This table covers 11 crystals that contain niobium. Its columns give the density, formation energy and volume per atom, computed with PBEsol using the unnamed plane-wave code. The mean atomic mass is given by the composition. The calculations do not produce it.

<table>
<tr><th>crystal</th><th>mean atomic mass (u)</th><th>density (g/cm³)</th><th>formation energy (eV/atom)</th><th>volume per atom (Å³)</th></tr>
<tr><td>LiNbCoO4 (P4_322)</td><td>31.8</td><td>4.950</td><td>-1.98</td><td>10.7</td></tr>
<tr><td>NbSi2 (P6_222)</td><td>49.7</td><td>5.736</td><td>-0.66</td><td>14.4</td></tr>
<tr><td>Nb5CN4 (I4/m)</td><td>53.3</td><td>8.318</td><td>-1.09</td><td>10.6</td></tr>
<tr><td>TaNbC2 (Cm)</td><td>74.5</td><td>11.264</td><td>-0.66</td><td>11.0</td></tr>
<tr><td>Nb2Co3Mo (R-3m)</td><td>76.4</td><td>9.510</td><td>-0.13</td><td>13.3</td></tr>
<tr><td>Nb3P (I-42m)</td><td>77.4</td><td>7.990</td><td>-0.68</td><td>16.1</td></tr>
<tr><td>HfTa2Nb2C5 (P1)</td><td>78.6</td><td>11.663</td><td>-0.74</td><td>11.2</td></tr>
<tr><td>TiNbCo8W2 (P3m1)</td><td>81.7</td><td>11.508</td><td>-0.14</td><td>11.8</td></tr>
<tr><td>Ta3Nb3Fe7 (R3m)</td><td>93.3</td><td>11.469</td><td>-0.21</td><td>13.5</td></tr>
<tr><td>Hf2TaNbGe4 (Pmmm)</td><td>115.2</td><td>11.075</td><td>-0.35</td><td>17.3</td></tr>
<tr><td>TiTa8NbMo2 (P-1)</td><td>148.4</td><td>14.390</td><td>-0.05</td><td>17.1</td></tr>
</table>

Now compare the mean atomic mass with the formation energy. Crystals whose mean atomic mass is higher mostly have a higher formation energy too. This is a tendency, not a strict rule. Compare Hf2TaNbGe4 with Nb2Co3Mo. The mean atomic mass is 115.2 u for Hf2TaNbGe4 and 76.4 u for Nb2Co3Mo. The formation energy is -0.35 eV/atom for Hf2TaNbGe4 and -0.13 eV/atom for Nb2Co3Mo. So here the trend breaks, since the formation energy of Hf2TaNbGe4 is lower. TiTa8NbMo2 has the highest formation energy here, -0.05 eV/atom. LiNbCoO4 has the lowest, -1.98 eV/atom.